For this report I calculated the maximum atomic spin moment, mean nearest-neighbour distance and work function of 12 films that contain europium with PBEsol, using the unnamed plane-wave code, and the results are collected in the table.

```
crystal	crystal structure	film	max. spin moment of an atom (μB)	mean nearest-neighbour distance (Å)	work function (eV)
Ba2Sr6Eu(10-11)	–	10 Å, Eu at the surface	7.16	3.974	2.52
EuZn2P2(11-20)	P-3m1	8.0 Å	6.77	2.472	3.22
EuB6(110)	Pm-3m	14.6 Å	6.64	1.848	5.05
Eu3Gd2O5(110)	–	9 Å, Gd at the surface	6.78	2.368	3.13
Ce2Eu3O5(110)	–	9 Å, Ce at the surface	6.53	2.396	2.44
EuAl2GaAs(11-20)	P3m1	8.5 Å	6.78	2.617	3.64
EuMnCoAs2(100)	I-4m2	5.9 Å	6.80	2.436	3.79
EuO(110)	rock salt	3.5 Å	6.38	2.224	2.29
EuIn2Bi2(10-10)	P-3m1	13.9 Å	6.85	3.071	4.02
EuCd2As2(0001)	P-3m1	14.2 Å	6.77	2.735	3.37
EuFe2As2(101)	I4/mmm	7.4 Å	6.64	2.411	4.53
Eu3Y2O5(110)	–	9 Å, Y at the surface	6.58	2.347	3.31
```

Of all the crystals in the table, Ba2Sr6Eu(10-11) has the largest maximum atomic spin moment (7.16 μB) and EuO(110) the smallest (6.38 μB). When I compared the maximum atomic spin moment with the mean nearest-neighbour distance, a larger maximum atomic spin moment was most of the time linked to a larger mean nearest-neighbour distance. For EuMnCoAs2(100) and EuCd2As2(0001), the relation is reversed. The maximum atomic spin moment of EuMnCoAs2(100) is larger (6.80 μB against 6.77 μB), but its mean nearest-neighbour distance is smaller (2.436 Å against 2.735 Å). For the 4 crystals that contain oxygen, I got a mean maximum atomic spin moment of 6.57 μB, compared with 6.80 μB for all other crystals in the table.